## Results for crystals of space group Pc: mean nearest-neighbour distance and density

For 10 crystals of space group Pc, I calculated the mean nearest-neighbour distance and density with MACE-MPA-0 as implemented in MACE 0.3.16. The results are collected in the following table. The mean atomic mass in the table is not a result of the calculations but follows directly from the chemical formula.

```
crystal	mean nearest-neighbour distance (Å)	density (g/cm³)	mean atomic mass (u)
VMoSe4	2.553	6.3	77
GaInAsP	2.456	4.8	73
Ga4As3P	2.431	4.8	67
AlGaIn2P4	2.432	3.9	56
AlIn3N4	2.037	6.1	53
AlGaInP3	2.410	3.7	51
Li2ZnSnS4	2.389	3.1	41
Li2MnSnS4	2.420	2.9	39
MgZnSi2N4	1.834	3.9	25
NaLiAl2O4	1.870	2.6	18
```

Crystals with a higher mean atomic mass tend to have a larger mean nearest-neighbour distance as well, although the trend is not without exceptions. This does not hold for AlIn3N4 and Li2MnSnS4. Although the mean atomic mass of AlIn3N4 is higher (53 u compared with 39 u), its mean nearest-neighbour distance of 2.037 Å is smaller than the 2.420 Å of Li2MnSnS4. In this set, the mean nearest-neighbour distance is largest for VMoSe4 and smallest for MgZnSi2N4.